## Maximum atomic spin moment and surface energy of films with (10-11) faces

The maximum atomic spin moment and surface energy below were calculated for 13 films with (10-11) faces with PBEsol, using the unnamed plane-wave code.

<table>
<tr><th>crystal</th><th>crystal structure</th><th>film</th><th>max. spin moment of an atom (μB)</th><th>surface energy (J/m²)</th></tr>
<tr><td>TiFeO3(10-11)</td><td>R-3</td><td>8.3 Å</td><td>3.218</td><td>1.14</td></tr>
<tr><td>Fe2Ni3(10-11)</td><td>R-3m</td><td>8.5 Å</td><td>2.790</td><td>2.78</td></tr>
<tr><td>FeNi2Pt2(10-11)</td><td>R-3m</td><td>9.1 Å</td><td>2.781</td><td>2.26</td></tr>
<tr><td>CoAs2O6(10-11)</td><td>P-31m</td><td>9.1 Å</td><td>2.566</td><td>0.90</td></tr>
<tr><td>AlGaFe3(10-11)</td><td>R-3m</td><td>16.7 Å</td><td>2.192</td><td>2.08</td></tr>
<tr><td>Mn2ZnO6(10-11)</td><td>P-31m</td><td>11.9 Å</td><td>2.106</td><td>0.46</td></tr>
<tr><td>LiFe6Ge4(10-11)</td><td>R-3m</td><td>8.4 Å</td><td>1.880</td><td>1.83</td></tr>
<tr><td>CoRh(10-11)</td><td>R-3m</td><td>9.0 Å</td><td>1.827</td><td>2.53</td></tr>
<tr><td>Co2Ni2Cu(10-11)</td><td>R-3m</td><td>6.4 Å</td><td>1.819</td><td>2.68</td></tr>
<tr><td>VCo6Ge6(10-11)</td><td>P6/mmm</td><td>3.7 Å</td><td>1.782</td><td>1.73</td></tr>
<tr><td>Ni4Pd(10-11)</td><td>R-3m</td><td>6.6 Å</td><td>0.839</td><td>2.32</td></tr>
<tr><td>Ni3Au2(10-11)</td><td>R-3m</td><td>7.0 Å</td><td>0.789</td><td>1.51</td></tr>
<tr><td>Ni(10-11)</td><td>R-3m</td><td>10.5 Å</td><td>0.725</td><td>2.41</td></tr>
</table>

TiFeO3(10-11) tops the table in maximum atomic spin moment with 3.218 μB, while Ni(10-11) is at the bottom with 0.725 μB. Across these crystals, maximum atomic spin moment and surface energy do not follow each other in any clear way. Of the crystals, 5 contain iron. Their mean maximum atomic spin moment is 2.572 μB, against 1.557 μB for the others.